**Table of product of resistivity and mean free path, Drude plasma energy and maximum atomic spin moment for crystals that contain cobalt**

Calculations with PBEsol in VASP 6.6.1 gave the product of resistivity and mean free path, Drude plasma energy and maximum atomic spin moment of 7 crystals that contain cobalt. The table shows the results.

| crystal | structure | resistivity × mean free path (×10⁻¹⁶ Ω m²) | Drude plasma energy (eV) | max. spin moment of an atom (μB) |
|---|---|---|---|---|
| FeCo | P4/nmm | 7.2 | 6.12 | 2.36 |
| CoPd3 | Cu3Au type | 5.8 | 6.40 | 2.01 |
| CoNiPd | P3m1 | 5.9 | 6.39 | 1.82 |
| CoNi2Pt | P2/m | 5.8 | 5.95 | 1.71 |
| Co2RhIr | P3m1 | 6.3 | 6.11 | 1.69 |
| Al2CoCu | R3m | 8.9 | 5.60 | 0.93 |
| Co2MoGe | Heusler | 6.8 | 4.10 | 0.86 |

The maximum atomic spin moment is largest for FeCo, at 2.36 μB. It is smallest for Co2MoGe, at 0.86 μB. The Drude plasma energy tends to follow the maximum atomic spin moment. When the maximum atomic spin moment is larger, the Drude plasma energy is mostly higher. FeCo and CoPd3 go against this trend. FeCo has the larger maximum atomic spin moment of the two, 2.36 μB against 2.01 μB. Yet its Drude plasma energy is lower: 6.12 eV against 6.40 eV.